### Calculated mean nearest-neighbour distance, ionisation energy and surface energy of films with (100) faces

For 12 films with (100) faces we list here the mean nearest-neighbour distance, ionisation energy and surface energy, which were obtained from calculations with WC, carried out in SIESTA 5.4.2.

\begin{tabular}{lrrrrr}
\hline
crystal & crystal structure & film & mean nearest-neighbour distance (Å) & ionisation energy (eV) & surface energy (J/m²) \\
\hline
GeSnO4(100) & Cmmm & 9.7 Å & 1.9334 & 7.7 & 1.241 \\
TiO2(100) & rutile & 11.6 Å & 1.8793 & 7.5 & 0.917 \\
HfTiO4(100) & I-4m2 & 3.9 Å & 1.8933 & 7.1 & 0.776 \\
LaVO4(100) & I4\_1/amd & 11.3 Å & 1.8342 & 6.9 & 0.481 \\
LiCuO2(100) & C2/m & 12.5 Å & 1.9019 & 5.9 & 0.449 \\
GaIn2P3(100) & I-4m2 & 4.0 Å & 2.4233 & 5.2 & 0.617 \\
LiAg2Br3(100) & Cmmm & 8.4 Å & 2.7722 & 5.1 & 0.208 \\
In3As2N(100) & Imm2 & 8.0 Å & 2.3144 & 5.1 & 0.579 \\
Y2Si3N4O3(100) & P-42\_1m & 3.8 Å & 1.7872 & 4.9 & 1.952 \\
KAuS(100) & Cmcm & 15.7 Å & 2.6100 & 4.3 & 0.278 \\
NaZnSb(100) & P4/nmm & 8.8 Å & 2.8172 & 3.2 & 0.499 \\
Cs4PF(100) & Pmn2\_1 & 5.7 Å & 2.8420 & 0.5 & 0.189 \\
\hline
\end{tabular}

The mean nearest-neighbour distance broadly moves against the surface energy, so that crystals whose surface energy is higher tend to have a mean nearest-neighbour distance that is smaller. A departure from this tendency is seen for GeSnO4(100) and LaVO4(100). Of the two, GeSnO4(100) has the higher surface energy, 1.241 J/m² compared with 0.481 J/m², whereas its mean nearest-neighbour distance, 1.9334 Å, is larger than the 1.8342 Å of LaVO4(100). The tendency is broken as well by GaIn2P3(100) and LiCuO2(100). Of the two, GaIn2P3(100) has the higher surface energy (0.617 J/m² against 0.449 J/m²), whereas its mean nearest-neighbour distance is larger: 2.4233 Å for GaIn2P3(100) and 1.9019 Å for LiCuO2(100). Of the crystals listed, Cs4PF(100) has the largest mean nearest-neighbour distance, 2.8420 Å, and Y2Si3N4O3(100) the smallest, at 1.7872 Å.